Calculated volume per atom and formation energy are given for 11 crystals that contain zirconium. The calculations were done with r2SCAN in VASP.

| crystal | structure | volume per atom (Å³) | formation energy (eV/atom) |
|---|---|---|---|
| Sc4ZrHfO10 | Amm2 | 13.5 | -3.864 |
| CaZrO3 | I4/mcm | 13.2 | -3.576 |
| ZrHf2SiO8 | I-4m2 | 12.0 | -3.484 |
| ZrMnO3 | R-3 | 12.2 | -3.008 |
| ZrNF | half-Heusler | 11.6 | -2.655 |
| ZrTi2Mo2N5 | C2/m | 10.4 | -1.308 |
| Zr2HfPb3S9 | P3m1 | 25.9 | -1.244 |
| ZrHfSi2 | P4/mmm | 19.4 | -0.676 |
| Zr5AuSn3 | P6_3/mcm | 21.8 | -0.659 |
| ZrAl2B6 | R-3m | 9.3 | -0.284 |
| Zr2V3W4Mo | Cmm2 | 16.1 | 0.063 |

The volume per atom ranges from 9.3 Å³ for ZrAl2B6 to 25.9 Å³ for Zr2HfPb3S9. No clear tendency links the formation energy to the volume per atom in these data.

These results do not establish that all of the crystals can be made. Some exist only on paper.